**Survey of mean nearest-neighbour distance and density in crystals of space group R3m**

This table collects the mean nearest-neighbour distance and density of 12 crystals of space group R3m. The values come from PBEsol calculations carried out in VASP 6.6.1. The mean atomic mass is not a computed result. It follows from the chemical formula.

| crystal | mean nearest-neighbour distance (Å) | density (g/cm³) | mean atomic mass (u) |
|---|---|---|---|
| CdHg3Te3Se | 2.73 | 7.4 | 146.99 |
| AgAsSe2 | 2.72 | 6.8 | 85.18 |
| AlGaIn3N5 | 2.01 | 6.2 | 51.12 |
| CoNiMoSi3 | 2.33 | 6.2 | 49.64 |
| Cd4HgSe5 | 2.64 | 6.1 | 104.51 |
| Ga2In5SbAs6 | 2.58 | 5.5 | 91.77 |
| Zn4Te2SeS | 2.46 | 5.4 | 78.47 |
| B4Sb2AsP | 2.07 | 5.4 | 49.08 |
| Mg4Hg4Se3S5 | 2.51 | 5.3 | 81.05 |
| SnSeS | 2.62 | 5.1 | 76.58 |
| Sc4ZnCdO8 | 2.02 | 4.6 | 34.69 |
| Rb2WI3Cl3 | 2.76 | 4.6 | 93.54 |

The mean nearest-neighbour distance and the mean atomic mass broadly increase together across the table. Compare B4Sb2AsP and AlGaIn3N5. The mean nearest-neighbour distance is larger for B4Sb2AsP (2.07 Å) than for AlGaIn3N5 (2.01 Å), while the mean atomic mass is lower for B4Sb2AsP (49.08 u) than for AlGaIn3N5 (51.12 u). CdHg3Te3Se and Rb2WI3Cl3 are close in mean nearest-neighbour distance, at 2.73 Å and 2.76 Å, yet well apart in mean atomic mass, at 146.99 u and 93.54 u.